### Calculated values of effective electron mass, volume per atom and band gap across crystals of space group Aem2

The table below lists the effective electron mass, volume per atom and band gap of 18 crystals of space group Aem2, calculated with PBEsol in VASP 6.6.1.

| crystal | electron mass (mₑ) | volume per atom (Å³) | band gap (eV) |
|---|---|---|---|
| LaLuMgO4 | 1.242 | 12.7 | 4.0 |
| LaYMgO4 | 1.123 | 12.8 | 3.8 |
| LaMgAlO4 | 0.439 | 13.0 | 2.5 |
| ZnCu2GeS4 | 0.116 | 18.2 | 0.4 |
| Zn2GaAgS4 | 0.144 | 20.1 | 0.7 |
| MgAg2SiS4 | 0.212 | 21.1 | 1.4 |
| Mg2AlAgS4 | 0.231 | 21.7 | 1.6 |
| MgAg2GeS4 | 0.162 | 21.8 | 0.7 |
| Ga2HgS4 | 0.174 | 22.1 | 1.0 |
| GaInHgS4 | 0.145 | 23.4 | 0.7 |
| LiGaTeS | 0.305 | 24.3 | 0.9 |
| ZnCd2HgSe2S2 | 0.051 | 25.1 | 0.4 |
| MgZnSnSe4 | 0.160 | 26.4 | 1.2 |
| ZnIn2Se4 | 0.095 | 26.5 | 0.8 |
| CaZnSnSe4 | 0.230 | 27.2 | 1.1 |
| Zn2AlCuTe4 | 0.097 | 27.5 | 0.9 |
| In2CdSe4 | 0.091 | 28.2 | 0.7 |
| ZnCdSiTe4 | 0.683 | 31.3 | 1.4 |

Crystals with a larger band gap generally have a larger effective electron mass as well, although the trend is not without exceptions. Compare Zn2AlCuTe4 with MgAg2GeS4: the former has the larger band gap, at 0.9 eV against 0.7 eV, but its effective electron mass of 0.097 mₑ is smaller than the 0.162 mₑ of MgAg2GeS4. Averaged over the 3 crystals that contain lanthanum, the band gap is 3.4 eV. The remaining crystals average 0.9 eV.

Band gaps calculated with PBEsol are usually smaller than measured ones.